Crystals of three elements: elastic constant C13 and transverse speed of sound

For 15 crystals of three elements, elastic constant C13 and transverse speed of sound were calculated with SevenNet 0.13.0 at the SevenNet-0 level, and the results are collected below.

\begin{tabular}{lrrr}
\hline
crystal & structure & C13 (GPa) & transverse speed of sound (km/s) \\
\hline
CdPbSe2 & P4/mmm & 25.8 & 1.8 \\
NaInSe & P4/mmm & -2.8 & 1.3 \\
HfTi4N4 & I4/m & 139.6 & 4.0 \\
Al3AsP2 & P3m1 & 53.8 & 3.5 \\
Ga2SbAs & P-4m2 & 36.5 & 1.9 \\
AlInO3 & R-3 & 104.5 & 3.6 \\
TiMoN & R3m & 153.3 & 3.9 \\
MgPbSe2 & R-3m & 47.0 & 2.0 \\
ZrFeO3 & R3c & 102.1 & 2.9 \\
Y3GaO6 & R3 & 93.8 & 3.3 \\
CuAuSn2 & P-3m1 & 60.3 & 1.2 \\
Nb3MoN4 & P-6m2 & 248.4 & 2.8 \\
NbSiC2 & P-4m2 & 135.6 & 3.2 \\
SrPbF4 & R-3m & 44.7 & 2.2 \\
In2TeSe & P4/mmm & 27.9 & 1.4 \\
\hline
\end{tabular}

As a rule, a higher elastic constant C13 goes along with a higher transverse speed of sound in this table. The trend does not hold for CuAuSn2 and Ga2SbAs. Although CuAuSn2 has the higher elastic constant C13 (60.3 GPa against 36.5 GPa), its transverse speed of sound is lower: 1.2 km/s against 1.9 km/s. Another exception concerns Nb3MoN4 and Al3AsP2. With 248.4 GPa against 53.8 GPa, Nb3MoN4 has the higher elastic constant C13 of the two, but its transverse speed of sound (2.8 km/s) is lower than that of Al3AsP2 (3.5 km/s). Ranked by transverse speed of sound, HfTi4N4 stands at the top with 4.0 km/s and CuAuSn2 at the bottom with 1.2 km/s. Of the crystals listed, 4 contain selenium. Their mean transverse speed of sound is 1.6 km/s, while the remaining ones average 3.0 km/s.